Listed below are 8 crystals that contain iron with their net spin moment per atom, volume per atom and formation energy. All values were calculated with PBE, using VASP.

```
crystal    structure  net moment per atom (μB)  volume per atom (Å³)  formation energy (eV/atom)
ZrFe2PbO6         R3                       0.0                 12.29                       -1.80
FeRuBi2O6         Cm                       0.6                 13.55                       -1.01
LuFeB4          Pbam                       0.0                  9.08                       -0.66
Sc2GaFe3    P6_3/mmc                       0.6                 14.72                       -0.36
SrFeGe          Cmcm                       0.0                 24.31                       -0.12
BaFe9Sn4      I4/mcm                       1.4                 16.77                        0.02
Ga2Fe3C       P4_132                       0.7                 10.90                        0.04
SrFe3Ge       P4/nmm                       1.3                 17.60                        0.13
```

The tendency is for the net spin moment per atom to be larger in crystals whose formation energy is higher. One exception: SrFeGe has a higher formation energy than FeRuBi2O6, -0.12 eV/atom against -1.01 eV/atom, but a smaller net spin moment per atom, 0.0 μB against 0.6 μB.